# Iron vacancies: computed outward shift of the neighbours and maximum shift of a host atom

We calculated outward shift of the neighbours and maximum shift of a host atom for 15 iron vacancies with MEAM in LAMMPS 22 Jul 2025, and the results are collected in the table below.

| crystal | crystal structure | defect | mean outward shift of neighbours (Å) | max. shift of a host atom (Å) |
|---|---|---|---|---|
| AlFe3 | Cu3Au type | Fe vacancy, cell of 31 atoms | 0.0 | 0.07 |
| FePd3 | Cu3Au type | Fe vacancy, cell of 31 atoms | 0.0 | 0.03 |
| Fe7Pt | Im-3m | Fe vacancy (next to 6 Fe and 2 Pt), cell of 31 atoms | -0.1 | 0.07 |
| Fe2Ni3 | R-3m | Fe vacancy, cell of 34 atoms | 0.0 | 0.02 |
| FePd | R-3m | Fe vacancy, cell of 31 atoms | 0.0 | 0.02 |
| Fe3Co2Ni | P4/mmm | Fe vacancy (next to 8 Co and 6 Fe), cell of 23 atoms | -0.1 | 0.11 |
| FeCoNi | P3m1 | Fe vacancy, cell of 26 atoms | 0.0 | 0.03 |
| Al3Fe5 | Im-3m | Fe vacancy (next to 8 Fe), cell of 31 atoms | -0.1 | 0.11 |
| Fe | bcc | Fe vacancy, cell of 31 atoms | -0.1 | 0.07 |
| Fe3Co2 | I4/mmm | Fe vacancy (next to 4 Co and 4 Fe), cell of 24 atoms | -0.2 | 0.17 |
| FeNi | P4/mmm | Fe vacancy, −4.5% biaxial strain in the (001) plane, cell of 31 atoms | -0.1 | 0.29 |
| FeCo | CsCl type | Fe vacancy, cell of 31 atoms | -0.1 | 0.09 |
| AlFe | CsCl type | Fe vacancy, cell of 31 atoms | 0.0 | 0.04 |
| FePt | R-3m | Fe vacancy, cell of 31 atoms | 0.0 | 0.01 |
| Fe5Co3 | Im-3m | Fe vacancy (next to 8 Fe), cell of 31 atoms | -0.1 | 0.08 |

- In most cases a larger outward shift of the neighbours goes along with a smaller maximum shift of a host atom.
- The trend breaks for the Fe vacancy in FeNi and the Fe vacancy in Fe3Co2. With -0.1 Å against -0.2 Å, the outward shift of the neighbours of the Fe vacancy in FeNi is larger, while its maximum shift of a host atom of 0.29 Å is larger than the 0.17 Å of the Fe vacancy in Fe3Co2.
- The maximum shift of a host atom is largest for the Fe vacancy in FeNi, at 0.29 Å, and smallest for the Fe vacancy in FePt, at 0.01 Å.